### The maximum atomic spin moment and gap between filled and empty levels of point defects in crystals that contain oxygen

This table gives the maximum atomic spin moment and gap between filled and empty levels of 7 point defects in crystals that contain oxygen. The figures were calculated, using B3LYP within VASP 6.6.1. The crystal structures had been relaxed beforehand with a different method, PBE.

```json
[
  {"crystal": "MgZn2O3", "crystal structure": "Cmc2_1", "defect": "Zn vacancy (site 2 of 2), cell of 23 atoms", "max. spin moment of an atom (μB)": 0.477, "gap between filled and empty levels (eV)": 0.0},
  {"crystal": "ZrHfO4", "crystal structure": "P-4m2", "defect": "Hf vacancy, cell of 23 atoms", "max. spin moment of an atom (μB)": 0.682, "gap between filled and empty levels (eV)": 2.2},
  {"crystal": "MgCd2O3", "crystal structure": "P-3m1", "defect": "Cd vacancy, cell of 23 atoms", "max. spin moment of an atom (μB)": 0.342, "gap between filled and empty levels (eV)": 0.0},
  {"crystal": "Ti3MnO8", "crystal structure": "P6_3mc", "defect": "Ta-doped, cell of 24 atoms", "max. spin moment of an atom (μB)": 3.702, "gap between filled and empty levels (eV)": 2.9},
  {"crystal": "K3Ta2NbO9", "crystal structure": "P-3m1", "defect": "Ta vacancy, cell of 29 atoms", "max. spin moment of an atom (μB)": 0.887, "gap between filled and empty levels (eV)": 0.0},
  {"crystal": "SiO2", "crystal structure": "P4_12_12", "defect": "H interstitial, cell of 25 atoms", "max. spin moment of an atom (μB)": 0.386, "gap between filled and empty levels (eV)": 5.2},
  {"crystal": "HfTi2GeO8", "crystal structure": "P2/m", "defect": "O vacancy (next to 1 Hf and 2 Ti), cell of 23 atoms", "max. spin moment of an atom (μB)": 0.448, "gap between filled and empty levels (eV)": 1.6}
]
```

The gap between filled and empty levels and the maximum atomic spin moment show no obvious connection across these crystals.